For 8 crystals that contain palladium, the net spin moment per atom and density of states near the Fermi level were calculated with PBEsol using Quantum ESPRESSO. The results are tabulated below. The crystal structures had been relaxed with PBE before these calculations.

| crystal | structure | net moment per atom (μB) | DOS within 0.2 eV of the Fermi level (states/eV per atom) |
|---|---|---|---|
| TiFe2Pd | P4mm | 1.1 | 0.807 |
| Ni3Pd2 | R-3m | 0.6 | 1.715 |
| MnPd3 | I4/mmm | 1.2 | 0.889 |
| NiPd | P3m1 | 0.5 | 1.709 |
| NiPd | P4/nmm | 0.5 | 1.476 |
| MnPd2Ru | Pmmm | 0.9 | 1.117 |
| Ni3Pd | P-6m2 | 0.6 | 2.101 |
| Co7Pd3 | P3m1 | 1.3 | 0.918 |

For the 4 entries that contain nickel, the mean net spin moment per atom came to 0.6 μB. For the others it came to 1.1 μB. Crystals with a larger net spin moment per atom mostly had a lower density of states near the Fermi level. Ni3Pd2 (net spin moment per atom 0.6 μB, density of states near the Fermi level 1.715 states/eV per atom) and NiPd (P4/nmm) (net spin moment per atom 0.5 μB, density of states near the Fermi level 1.476 states/eV per atom) did not fit: the crystal with the larger net spin moment per atom had the higher density of states near the Fermi level. The comparison of Ni3Pd with NiPd (P3m1) also went against the tendency: with the larger net spin moment per atom of the two (0.6 μB against 0.5 μB), Ni3Pd still had the higher density of states near the Fermi level (2.101 states/eV per atom against 1.709 states/eV per atom).